Results for crystals of space group P31m: band gaps

The band gaps of 9 crystals of space group P31m were computed with SIESTA 5.4.2, using optB88-vdW, and are shown in the following table. All structures come from a preceding relaxation carried out with PBE. The mean atomic mass column needs no calculation, since it follows from the formula alone.

| crystal | mean atomic mass (u) | band gap (eV) |
|---|---|---|
| Ca3Zn6Bi2As3P | 79.08 | 0.0 |
| Al5GaSb6 | 77.93 | 0.8 |
| Al5GaP6 | 32.54 | 1.7 |
| AlIn5N6 | 57.09 | 0.3 |
| Ca3Zn6BiAs3P2 | 67.21 | 0.4 |
| AlB5N6 | 13.76 | 5.4 |
| AlGa5N6 | 38.30 | 2.2 |
| Al5GaAs6 | 54.51 | 1.5 |
| Al5GaN6 | 24.06 | 3.8 |

There is a tendency for the mean atomic mass to be lower when the band gap is larger. Compare Al5GaSb6 with AlIn5N6. The band gap of Al5GaSb6 is larger (0.8 eV against 0.3 eV), while its mean atomic mass is higher (77.93 u against 57.09 u), contrary to the tendency. The series Al5GaN6 3.8 eV, Al5GaP6 1.7 eV, Al5GaAs6 1.5 eV, Al5GaSb6 0.8 eV replaces one element by the next heavier member of its group each time. The band gap drops with every replacement.